For 7 crystals of space group P2_1/c, we report the minimum direct gaps as obtained from calculations with SCC-DFTB+LJ, run in DFTB+. The geometries come from an earlier relaxation with r2SCAN+D3(BJ) and were kept as they were for the present calculations. No calculation is needed for the mean atomic mass, which is obtained from the composition given by the formula.

| crystal | minimum direct gap (eV) | mean atomic mass (u) |
|---|---|---|
| H3C4S | 2.627 | 10.4 |
| H8C9S | 2.710 | 8.2 |
| H10C14SNO | 1.398 | 8.9 |
| HC2 | 2.783 | 8.3 |
| H8C9O | 3.126 | 7.3 |
| H3C4O | 3.490 | 8.4 |
| H4C5 | 3.518 | 7.1 |

The minimum direct gap is largest for H4C5, with 3.518 eV, and smallest for H10C14SNO, with 1.398 eV. The mean atomic masses and minimum direct gaps in the table broadly move in opposite directions, so that a crystal with a higher mean atomic mass usually has a smaller minimum direct gap.

An example that runs the other way is H3C4O, whose mean atomic mass of 8.4 u is higher than the 8.2 u of H8C9S, while its minimum direct gap, 3.490 eV, is larger than the 2.710 eV found for H8C9S. The mean minimum direct gap is 2.245 eV among the 3 crystals that contain sulfur and 3.229 eV among the rest.